# Worked example: effective electron mass, band gap and effective hole mass of crystals that contain selenium

The following table contains calculated values of effective electron mass, band gap and effective hole mass for 9 crystals that contain selenium. The calculations were carried out in GPAW with PBEsol. A different method, r2SCAN+D3(BJ), had been used to relax the crystal structures before these calculations were made.

| crystal | structure | electron mass (mₑ) | band gap (eV) | hole mass (mₑ) |
|---|---|---|---|---|
| MoTeSe | P-3m1 | 0.586 | 0.400 | 1.131 |
| Mo3TeSeS4 | Cm | 0.638 | 0.795 | 0.924 |
| MoSe2 | P6_3/mmc | 0.567 | 0.829 | 0.910 |
| Mo4Se7S | Cm | 0.620 | 0.837 | 0.898 |
| Hf3SeS5 | R3 | 0.550 | 0.849 | 0.708 |
| ScSbTe2Se | P2_1/m | 0.799 | 0.803 | 0.504 |
| Ga2In2Se3S | P3m1 | 0.119 | 0.593 | 0.351 |
| BiSbTeSe2 | R3m | 0.134 | 0.511 | 0.267 |
| GaInTeSe | R3m | 0.082 | 0.445 | 0.157 |

As a rule, crystals with a larger effective hole mass are seen to have a larger effective electron mass as well, although there are exceptions. Not all crystals follow the trend, as MoTeSe and ScSbTe2Se show. The effective hole mass is larger for MoTeSe (1.131 mₑ versus 0.504 mₑ), but the effective electron mass of MoTeSe, 0.586 mₑ, is smaller than that of ScSbTe2Se, 0.799 mₑ. For the 4 crystals that contain molybdenum, the effective electron mass averages 0.603 mₑ. The remaining crystals average 0.337 mₑ.